How point defects in crystals that contain zirconium compare in density of states near the Fermi level and substitution energy

Using PBEsol as implemented in the unnamed code, we computed the density of states near the Fermi level and substitution energy of 6 point defects in crystals that contain zirconium, and the table shows them side by side.

| crystal | crystal structure | defect | DOS within 0.4 eV of the Fermi level (states/eV per atom) | substitution energy (eV) |
|---|---|---|---|---|
| ZrHfV4 | F-43m | Ti-doped, cell of 24 atoms | 1.805 | 0.204 |
| Zr4HfN4 | I4/m | Ta-doped, cell of 36 atoms | 0.385 | 0.760 |
| Zr3O | P6_322 | F-doped, cell of 24 atoms | 0.684 | 2.063 |
| Zr2Al4C5 | R-3m | B-doped, cell of 33 atoms | 0.219 | 2.129 |
| ZrHfN2 | P-6m2 | W-doped, cell of 36 atoms | 0.267 | 3.310 |
| ZrN | rock salt | In-doped, cell of 32 atoms | 0.300 | 5.272 |

Across the table, substitution energies run from 0.204 eV for Ti-doped ZrHfV4 to 5.272 eV for In-doped ZrN. In most rows, density of states near the Fermi level and substitution energy pull in opposite directions: a higher density of states near the Fermi level usually comes with a lower substitution energy. The rule does not hold for every pair. In-doped ZrN has a higher density of states near the Fermi level than B-doped Zr2Al4C5 (0.300 states/eV per atom against 0.219 states/eV per atom), yet a higher substitution energy (5.272 eV against 2.129 eV). Among the 3 crystals that contain hafnium, the mean substitution energy is 1.425 eV, compared with 3.155 eV among the others.